Crystals of space group R-3c that contain aluminium and their mean nearest-neighbour distance and density

The mean nearest-neighbour distance and density given here for 10 crystals of space group R-3c that contain aluminium are calculated values, obtained with SevenNet-l3i5 in SevenNet 0.13.0. The mean atomic mass is not a result of the calculations but follows from the chemical formula.

| crystal | mean nearest-neighbour distance (Å) | mean atomic mass (u) | density (g/cm³) |
|---|---|---|---|
| AlBO3 | 1.4990 | 17.2 | 3.5 |
| AlF3 | 1.8212 | 21.0 | 3.0 |
| AlGaO3 | 1.8585 | 28.9 | 5.1 |
| ScAlO3 | 1.9306 | 24.0 | 4.1 |
| AlInO3 | 1.9626 | 38.0 | 6.1 |
| YAlO3 | 1.9794 | 32.8 | 5.2 |
| LaAlO3 | 2.0360 | 42.8 | 6.4 |
| AlInSe3 | 2.5918 | 75.7 | 5.3 |
| YAlSe3 | 2.6056 | 70.6 | 5.0 |
| Al | 2.7860 | 27.0 | 2.7 |

Among the crystals listed, LaAlO3 has the highest density, at 6.4 g/cm³, and Al the lowest, at 2.7 g/cm³. Crystals with a higher mean atomic mass tend to have a higher density as well. An exception is formed by AlInSe3 and LaAlO3: AlInSe3 has the higher mean atomic mass (75.7 u against 42.8 u), yet its density is lower (5.3 g/cm³ against 6.4 g/cm³). Although the atoms of AlInSe3 are heavier on average than those of LaAlO3, AlInSe3 is the less dense of the two. This is because its atoms take up more room, with a volume per atom of 23.9 Å³ compared with 11.1 Å³. A further exception is formed by YAlSe3 and AlInO3: YAlSe3 has the higher mean atomic mass of the two (70.6 u against 38.0 u), yet its density is lower than that of AlInO3 (5.0 g/cm³ against 6.1 g/cm³). The lower density of YAlSe3 relative to AlInO3 is due to the larger volume per atom of YAlSe3, 23.4 Å³ as opposed to 10.3 Å³, which more than offsets its heavier atoms. A steady rise of the density is found along the series ScAlO3 4.1 g/cm³, YAlO3 5.2 g/cm³, LaAlO3 6.4 g/cm³, where only one element changes down a group.